## Poisson's ratio, shear modulus and elastic constant C13 computed for a set of crystals of two elements

Below are the calculated Poisson's ratio, shear modulus and elastic constant C13 of 9 crystals of two elements. The calculations used EAM as implemented in LAMMPS. The mean atomic mass in the table comes from the formula of each crystal rather than from the calculations.

| crystal | Poisson's ratio | shear modulus (GPa) | C13 (GPa) | mean atomic mass (u) |
|---|---|---|---|---|
| CoCu5 (P-3m1) | 0.3304 | 51.9 | 79.8 | 62.8 |
| NiPd (I4_1/amd) | 0.3672 | 45.6 | 137.8 | 82.6 |
| Co7Cu (P4/mmm) | 0.3379 | 60.7 | 146.7 | 59.5 |
| CoAg2 (I4/mmm) | 0.3394 | 47.0 | 113.5 | 91.6 |
| Ni3Pd (P4/mmm) | 0.3283 | 60.1 | 133.0 | 70.6 |
| CuPd3 (I4/mmm) | 0.3736 | 49.4 | 161.4 | 95.7 |
| Mg3Ag13 (P4mm) | 0.3831 | 22.4 | 81.2 | 92.2 |
| FePd (NiAs type) | 0.3674 | 46.6 | 102.3 | 81.1 |
| Ag2Pd7 (P-31m) | 0.3836 | 43.1 | 127.4 | 106.7 |

Of all the entries, Co7Cu reaches the highest shear modulus and Mg3Ag13 the lowest, with 60.7 GPa and 22.4 GPa respectively. As a rule, though not without exceptions, the Poisson's ratio is lower for crystals whose shear modulus is higher. The tendency does not hold for CuPd3 and NiPd. Although the shear modulus of CuPd3 is higher (49.4 GPa compared with 45.6 GPa), its Poisson's ratio of 0.3736 is higher than the 0.3672 of NiPd.